### Computed surface energy and mean nearest-neighbour distance of films that contain molybdenum

The table lists 17 films that contain molybdenum. For each, it gives the surface energy and mean nearest-neighbour distance. The values were calculated with MACE-MPA-0 in MACE.

```
crystal,crystal structure,film,surface energy (J/m²),mean nearest-neighbour distance (Å)
Ti3MoN2(010),Imm2,4.1 Å,1.94,1.9922
Ta3Mo2(010),Fmmm,6.9 Å,2.54,2.7562
Co3Mo(0001),P6_3/mmc,8.2 Å,2.51,2.4733
TiMoN(100),Imma,8.3 Å,2.17,2.0269
IrMo(10-10),R-3m,5.5 Å,2.48,2.6440
TaMoN(100),P4/nmm,4.6 Å,2.71,2.0454
MgMoN2(11-20),P6_3/mmc,7.2 Å,2.12,2.0552
TiMo5(100),P2/m,8.3 Å,3.31,2.5939
HfMoN2(11-20),P-6m2,8.9 Å,1.12,2.1151
MoN(10-10),NiAs type,5.0 Å,0.62,2.0855
VPt4Mo(100),C2/m,16.8 Å,2.14,2.7167
MoSiGe(100),Pmn2_1,10.1 Å,2.07,2.5405
WMo3C4(100),Imm2,5.8 Å,3.28,2.0979
W3Mo4(110),C2/m,8.6 Å,3.17,2.6664
WMoSi4(100),C2/m,3.9 Å,2.16,2.4945
Mo2C(010),Pbcn,6.1 Å,2.92,2.0672
HfMoAs4(010),Cm,10.1 Å,1.28,2.5664
```

We looked for a link between mean nearest-neighbour distance and surface energy. The table showed none that was clear. By mean nearest-neighbour distance, HfMoN2(11-20) and WMo3C4(100) were almost twins, with 2.1151 Å and 2.0979 Å. By surface energy they were not, with 1.12 J/m² and 3.28 J/m².